**Calculated band gap and shear modulus for crystals that contain barium**

We calculated the band gap and shear modulus of 8 crystals that contain barium with PBE. The calculations were run in VASP, and the results are collected in the table below.

| crystal | band gap (eV) | shear modulus (GPa) |
|---|---|---|
| Ba2CaMoO6 (I4/m) | 2.21 | 33.00 |
| BaCaZr2O6 (Fm-3m) | 3.23 | 88.65 |
| BaSrTiSnO6 (Pmm2) | 2.42 | 80.81 |
| BaPbO3 (cubic perovskite) | 0.00 | 59.77 |
| BaLiBi (P-6m2) | 0.36 | 18.21 |
| Ba2TiPbO6 (Amm2) | 0.58 | 56.66 |
| Ba2HfTiO6 (Amm2) | 2.87 | 85.38 |
| BaCdO2 (P4/mmm) | 0.00 | 37.99 |

Broadly, the shear modulus follows the band gap: a larger band gap mostly goes with a higher shear modulus. Ba2CaMoO6 and BaPbO3 show an exception. The band gap is larger for Ba2CaMoO6 (2.21 eV, against 0.00 eV for BaPbO3), yet the shear modulus of Ba2CaMoO6 is lower: 33.00 GPa against 59.77 GPa.